Calculations with PBE in GPAW gave the maximum gap near the Fermi level and maximum atomic spin moment shown here. The set covers 8 point defects in crystals that contain tin. The crystal structures were relaxed beforehand with PBEsol.

| crystal | crystal structure | defect | max. gap near the Fermi level (eV) | max. spin moment of an atom (μB) |
|---|---|---|---|---|
| SiGe2SnO8 | C2 | Sb-doped, cell of 24 atoms | 1.61 | 0.18 |
| SnS2 | Fd-3m | P-doped, cell of 24 atoms | 0.38 | 0.22 |
| CdSnF6 | R-3 | Cd-on-Sn antisite, +1.2% biaxial strain in the (0001) plane, cell of 32 atoms | 3.21 | 0.28 |
| SiGe4SnN8 | R3m | Ge vacancy (4-fold site), cell of 27 atoms | 0.84 | 0.30 |
| GeSnO4 | P-42_1m | Sn vacancy, cell of 23 atoms | 1.10 | 0.36 |
| SnO2 | P4_2/mnm | Sn vacancy, cell of 23 atoms | 1.20 | 0.41 |
| SiGeSnN4 | Cc | Nb-doped, cell of 28 atoms | 1.57 | 0.44 |
| Si2SnO6 | C2/c | Sn vacancy, cell of 35 atoms | 3.10 | 0.58 |

Of all entries, the Cd-on-Sn antisite in CdSnF6 shows the largest maximum gap near the Fermi level, 3.21 eV. At the other end is P-doped SnS2, with 0.38 eV. The maximum atomic spin moment and the maximum gap near the Fermi level show no clear relation in this table.